For 12 crystals of space group C2/m that contain platinum we calculated the maximum atomic spin moment, formation energy and degree of spin polarisation near the Fermi level with PBE, using VASP, and collected the results in the table below.

| crystal | max. spin moment of an atom (μB) | formation energy (eV/atom) | degree of spin polarisation (%) |
|---|---|---|---|
| FeCuPt2O4 | 1.4 | -0.697 | 18.22 |
| VCrPt4 | 1.8 | -0.381 | 23.43 |
| Fe3CoPt4 | 3.0 | -0.209 | 40.24 |
| FeCo2Pt3 | 3.0 | -0.143 | 63.85 |
| FePt3 | 3.1 | -0.138 | 28.93 |
| Fe2Ni3Pt3 | 2.8 | -0.099 | 55.09 |
| Fe2Pt | 2.8 | -0.083 | 58.43 |
| Fe4NiPtIr2 | 2.6 | -0.081 | 3.41 |
| Fe3Ni5Pt2 | 2.8 | -0.070 | 67.94 |
| CoPt | 1.9 | -0.059 | 66.08 |
| CoNi2Pt | 1.8 | -0.039 | 72.68 |
| Ni4Pt3 | 0.8 | -0.035 | 64.11 |

Ni4Pt3 has the highest formation energy in the table, at -0.035 eV/atom. The lowest formation energy belongs to FeCuPt2O4, at -0.697 eV/atom. As a rule, the degree of spin polarisation near the Fermi level is higher where the formation energy is higher. This is a tendency, not a strict law. Compare Fe4NiPtIr2 with Fe3CoPt4. Although Fe4NiPtIr2 has the higher formation energy (-0.081 eV/atom, against -0.209 eV/atom), its degree of spin polarisation near the Fermi level of 3.41 % is lower than the 40.24 % of Fe3CoPt4. The same happens for Fe2Ni3Pt3 and FeCo2Pt3. Although Fe2Ni3Pt3 has a higher formation energy (-0.099 eV/atom, against -0.143 eV/atom for FeCo2Pt3), its degree of spin polarisation near the Fermi level is lower, at 55.09 % compared with 63.85 %. The 5 crystals that contain nickel have a mean formation energy of -0.065 eV/atom. The others have a mean of -0.244 eV/atom.